The table lists the gap between filled and empty levels and maximum atomic spin moment of 8 gold-doped crystals. All values were calculated with HSE06@PBE in GPAW. Structures were not relaxed in this step. They had been relaxed beforehand with PBEsol.

\begin{tabular}{lrrrr}
\hline
crystal & crystal structure & defect & gap between filled and empty levels (eV) & max. spin moment of an atom (μB) \\
\hline
Al2CdS4 & I-4 & Au-doped, cell of 35 atoms & 0.82 & 0.3 \\
CsCdBr3 & P6\_3/mmc & Au-doped, cell of 30 atoms & 1.34 & 0.4 \\
Mg3Zn2O5 & C2/m & Au-doped, cell of 30 atoms & 1.77 & 0.5 \\
MgAlInO4 & R3m & Au-doped, cell of 28 atoms & 1.63 & 0.5 \\
ZnN2O6 & Pa-3 & Au-doped, cell of 36 atoms & 2.27 & 0.5 \\
Rb2MgF4 & I4/mmm & Au-doped, cell of 35 atoms & 2.46 & 0.6 \\
BeF2 & P6\_222 & Au-doped, cell of 27 atoms & 2.93 & 0.6 \\
MgF2 & P4\_2/mnm & Au-doped, cell of 24 atoms & 2.60 & 0.7 \\
\hline
\end{tabular}

Au-doped BeF2 has the largest gap between filled and empty levels of the table, 2.93 eV. Au-doped Al2CdS4 has the smallest, 0.82 eV. The gap between filled and empty levels and the maximum atomic spin moment tend to rise together. This holds for most, though not necessarily all, entries. An exception appears with Au-doped BeF2 and Au-doped MgF2. With 2.93 eV, Au-doped BeF2 has the larger gap between filled and empty levels, while Au-doped MgF2 has 2.60 eV. The maximum atomic spin moment of Au-doped BeF2, 0.6 μB, is smaller than the 0.7 μB of Au-doped MgF2. Taken together, the 3 crystals that contain fluorine average 2.66 eV in gap between filled and empty levels. The remaining crystals average 1.57 eV.